Here we look at 14 crystals that contain cadmium. The table shows their band gaps. We calculated these values with B3LYP, using VASP. All structures had been relaxed in advance. That relaxation used r2SCAN, a different method. One column is different from the others. The mean atomic mass comes from the formula, not from the calculations.

```
crystal            mean atomic mass (u)  band gap (eV)
CaCdPF (P4/nmm)                    50.6          2.459
Zn3CdO4 (P-4m2)                    46.6          2.179
Cd2TeS (Cm)                        96.1          1.955
Cd7Se3S4 (R3m)                     82.3          1.819
Cd3TeSeS (Imm2)                    96.0          1.647
Zn3Cd2Te4Se (R3m)                 101.0          1.624
Cd6Te3Se2S (P3m1)                 103.9          1.196
Cd4Te2SeS (P3m1)                  102.0          1.155
CdHgSeS (Ima2)                    106.0          1.131
Cd2SiGeAs4 (I-4)                   78.2          1.125
Cd8TeSe3S4 (P3m1)                  87.0          1.054
CdPb3Te4 (Imma)                   155.6          0.892
HgCdTe2 (P3m1)                    142.1          0.807
Cd5HgTe3S3 (P3m1)                 103.5          0.737
```

The band gap is largest for CaCdPF. Its value is 2.459 eV. The band gap is smallest for Cd5HgTe3S3. Its value is 0.737 eV. There is a tendency in the table. Crystals with a higher mean atomic mass generally show a smaller band gap. It holds for most crystals, but not necessarily for all.

Not every crystal follows this trend. Compare Cd2TeS with Cd2SiGeAs4. Cd2TeS has the higher mean atomic mass of the two, 96.1 u against 78.2 u. Yet its band gap is larger, 1.955 eV against 1.125 eV. Now split the table into two groups. 3 crystals contain mercury. Their mean band gap is 0.892 eV. The remaining crystals have a mean band gap of 1.555 eV.